Calculated band gap and volume per atom of crystals of three elements

Given below: band gap and volume per atom of 10 crystals of three elements. All values were calculated with revPBE, using GPAW.

\begin{tabular}{lrrr}
\hline
crystal & structure & band gap (eV) & volume per atom (Å³) \\
\hline
HfSiO4 & I4\_1/amd & 5.218 & 11.308 \\
NaGaF4 & I-4m2 & 4.425 & 14.979 \\
ScBO3 & R-3c & 4.141 & 10.460 \\
LiTaO3 & R3c & 3.631 & 11.163 \\
BaZrO3 & cubic perovskite & 3.144 & 15.339 \\
BaTiO3 & P4mm & 1.815 & 13.904 \\
SiSn3O8 & Cmmm & 1.006 & 11.482 \\
Ga8As7P & Cm & 0.215 & 24.103 \\
Ni2AgSn & F-43m & 0.000 & 15.392 \\
TiTaRu2 & Heusler & 0.000 & 15.515 \\
\hline
\end{tabular}

The volume per atom tends to be smaller where the band gap is larger. This does not hold for HfSiO4 and ScBO3. The band gap of HfSiO4, 5.218 eV, exceeds the 4.141 eV of ScBO3, but the volume per atom of HfSiO4 is larger: 11.308 Å³ against 10.460 Å³. A further counterexample is NaGaF4 compared with LiTaO3. Its band gap is larger (4.425 eV against 3.631 eV), and its volume per atom is nevertheless larger (14.979 Å³ against 11.163 Å³). The 6 crystals that contain oxygen have a mean volume per atom of 12.276 Å³, the others one of 17.497 Å³.